## Table of crystals that contain iridium with their density of states near the Fermi level, mean nearest-neighbour distance and formation energy

For 13 crystals that contain iridium, the table gives density of states near the Fermi level, mean nearest-neighbour distance and formation energy. Everything in it was computed with r2SCAN in the unnamed plane-wave code. The mean atomic mass column comes straight from the formula, not from the calculations.

```
crystal               DOS within 0.2 eV of the Fermi level (states/eV per atom)  mean nearest-neighbour distance (Å)  mean atomic mass (u)  formation energy (eV/atom)
In2Ir (antifluorite)                                                       0.47                                 2.75                   141                       -0.28
Ir2CS (P6_3/mmc)                                                           0.54                                 2.27                   107                        0.71
Ti3In3Ir2 (P-62m)                                                          0.33                                 2.75                   109                       -0.62
Cu3Ir (P6_3/mmc)                                                           0.89                                 2.58                    96                        0.15
TaIrO4 (Cmmm)                                                              0.15                                 2.00                    73                       -2.01
Ag6RhIr (P-6m2)                                                            0.78                                 2.82                   118                        0.33
Al5Ir (Pmmm)                                                               0.35                                 2.66                    55                       -0.34
PdIr3Si3Ge (Pm)                                                            0.21                                 2.41                   105                       -0.62
PtIrMo6 (Pm-3)                                                             1.21                                 2.55                   120                       -0.09
HfTiIr2Si4 (Pm)                                                            0.49                                 2.42                    90                       -0.51
LaIrGe3 (I4mm)                                                             0.29                                 2.60                   110                       -0.77
Ta3IrSi4 (Pm)                                                              0.34                                 2.49                   106                       -0.33
Mn3AlIr4 (Im-3m)                                                           0.62                                 2.61                   120                       -0.58
```

Crystals with a higher formation energy mostly have a higher density of states near the Fermi level as well, though not in every case. It doesn't hold for In2Ir and Mn3AlIr4. With -0.28 eV/atom against -0.58 eV/atom, In2Ir has the higher formation energy of the two, yet its density of states near the Fermi level (0.47 states/eV per atom) is lower than that of Mn3AlIr4 (0.62 states/eV per atom).